Formation energy and band gap across crystals that contain scandium

The table below lists formation energy and band gap for 10 crystals that contain scandium. All values are calculated, using LDA in VASP. LDA usually gives band gaps that are smaller than measured.

| crystal | structure | formation energy (eV/atom) | band gap (eV) |
|---|---|---|---|
| Sc4CdSnC2 | P-6m2 | -0.610 | 0.0 |
| ScSbTeSe2 | R3m | -0.810 | 0.3 |
| Sc3In2N5 | R-3m | -1.369 | 1.1 |
| Sc3Al2N5 | Immm | -1.910 | 0.3 |
| Sc2AlN3 | C2/m | -2.001 | 0.1 |
| Sc4AlN5 | R-3m | -2.140 | 0.0 |
| YScAlInO6 | R3 | -3.250 | 3.9 |
| MgSc2ZnAl2O8 | Imm2 | -3.310 | 3.9 |
| La2ScGaO6 | R-3 | -3.521 | 4.4 |
| BaCaScTaO6 | F-43m | -3.543 | 3.1 |

Formation energy and band gap tend to go opposite ways. Where the formation energy is higher, the band gap is usually smaller. ScSbTeSe2 and Sc4AlN5 go against this. ScSbTeSe2 has the higher formation energy of the two (-0.810 eV/atom against -2.140 eV/atom), but its band gap is larger: 0.3 eV against 0.0 eV. The mean band gap is 3.8 eV for the 4 crystals that contain oxygen. For all others it is 0.3 eV.